For this numerical experiment the elastic constants C44 of 16 crystals that contain tin were calculated with PET-OMAD-S, using UPET 0.3.1, and the results are collected in the following table. The column giving the mean atomic mass is determined by the formula of each crystal rather than by the calculations.

```
crystal	structure	C44 (GPa)	mean atomic mass (u)
Sn3N4	I-43d	76.11	58.9
CuAu2Sn3	R-3c	28.21	135.6
YAg2Sn	Heusler	37.10	105.8
HfGeSnC	R3m	32.85	95.5
Cu2AgSn	P-6m2	33.37	88.4
SnTe	rock salt	9.16	123.2
CuPtSn2	P-3m1	47.91	124.0
HgSnAsN	R3m	4.02	102.1
Cd2SnS3	I4/mmm	23.37	73.3
Na2WSnO6	R-3	0.69	44.5
NaSn	P4/mmm	16.44	70.8
LuZnSn	half-Heusler	11.02	119.7
SnSe	rock salt	9.97	98.8
GeSn2Pb	P3m1	11.04	129.3
CuAgAuSn	P3m1	29.49	121.8
GeSn	zinc blende	32.27	95.7
```

The elastic constant C44 of Sn3N4, 76.11 GPa, is the highest in the set, whereas that of Na2WSnO6, 0.69 GPa, is the lowest. The values of mean atomic mass give no useful indication of the elastic constant C44 within this set of crystals. Although the mean atomic mass is almost identical for SnTe (123.2 u) and CuPtSn2 (124.0 u), their elastic constant C44 differs markedly, at 9.16 GPa against 47.91 GPa.